## Maximum atomic spin moment and maximum gap near the Fermi level for a set of titanium vacancies in crystals that contain oxygen

Values of maximum atomic spin moment and maximum gap near the Fermi level for 6 titanium vacancies in crystals that contain oxygen are given below. They were calculated with VASP 6.6.1 at the r2SCAN level. The geometries used here come from a prior PBE relaxation.

```
crystal    crystal structure                                      defect  max. spin moment of an atom (μB)  max. gap near the Fermi level (eV)
TiMnO3                   R3c                Ti vacancy, cell of 39 atoms                             4.424                                0.33
Sr3Ti2O7              I4/mmm                Ti vacancy, cell of 23 atoms                             0.728                                1.43
TiSiO4                  Pnc2                Ti vacancy, cell of 23 atoms                             0.671                                1.47
BaSrTi2O6                R3m  Ti vacancy (site 1 of 2), cell of 29 atoms                             0.803                                1.78
TiO2                P4_2/mnm                Ti vacancy, cell of 23 atoms                             0.685                                1.83
BaTiO3                  P4mm                Ti vacancy, cell of 29 atoms                             0.484                                2.60
```

In most cases, the crystal with the larger maximum atomic spin moment has the smaller maximum gap near the Fermi level. The Ti vacancy in BaSrTi2O6 and the Ti vacancy in Sr3Ti2O7 go against this tendency. The Ti vacancy in BaSrTi2O6 has the larger maximum atomic spin moment of the two (0.803 μB against 0.728 μB). Yet its maximum gap near the Fermi level is larger: 1.78 eV against 1.43 eV. For the Ti vacancy in TiMnO3 the maximum atomic spin moment is 4.424 μB, the largest value here. For the Ti vacancy in BaTiO3 it is 0.484 μB, the smallest value.